# Worked example: change in volume per atom and distance to the site's neighbours of boron-doped crystals

In this exercise we work with 18 boron-doped crystals, whose change in volume per atom and distance to the site's neighbours were computed at the MACE-MPA-0+D3(BJ) level in MACE 0.3.16.

| crystal | crystal structure | defect | change in volume (%) | mean distance to neighbours (Å) |
|---|---|---|---|---|
| SiGeO4 | I-4 | B-doped, cell of 30 atoms | -5.339 | 1.48 |
| SiO2 | P3_121 | B-doped, cell of 27 atoms | -3.799 | 1.48 |
| Si2N2O | Cmc2_1 | B-doped, cell of 30 atoms | -3.444 | 1.56 |
| Si2GeN4 | Cc | B-doped, cell of 28 atoms | -2.908 | 1.61 |
| Si5SnC6 | Cm | B-doped, cell of 24 atoms | -2.491 | 1.78 |
| MgSiN2 | Pna2_1 | B-doped, cell of 32 atoms | -2.435 | 1.62 |
| BaHgGeSe4 | Ama2 | B-doped, cell of 28 atoms | -2.133 | 2.07 |
| Li2Si2O5 | Ccc2 | B-doped, cell of 36 atoms | -1.745 | 1.49 |
| Ti3Si3N8 | P-6 | B-doped, cell of 42 atoms | -1.682 | 1.61 |
| InSe | R3m | B-doped, cell of 28 atoms | -1.641 | 2.21 |
| ZrHfSi2O8 | I-4m2 | B-doped, cell of 48 atoms | -1.329 | 1.50 |
| SiGeSnN4 | Pm | B-doped, cell of 28 atoms | 0.262 | 1.79 |
| ZnSiO3 | R-3 | B-doped, cell of 40 atoms | 0.556 | 2.04 |
| TiC | zinc blende | B-doped, cell of 32 atoms | 0.957 | 2.13 |
| SiC | zinc blende | B-doped, cell of 32 atoms | 1.024 | 1.91 |
| Na2PdC2 | P-3m1 | B-doped, cell of 30 atoms | 1.164 | 1.38 |
| Si4SnC5 | R3m | B-doped, cell of 30 atoms | 1.191 | 1.94 |
| LiC | Immm | B-doped, cell of 32 atoms | 1.529 | 1.38 |

If the crystals are sorted by distance to the site's neighbours, the change in volume per atom column does not follow in any clear way.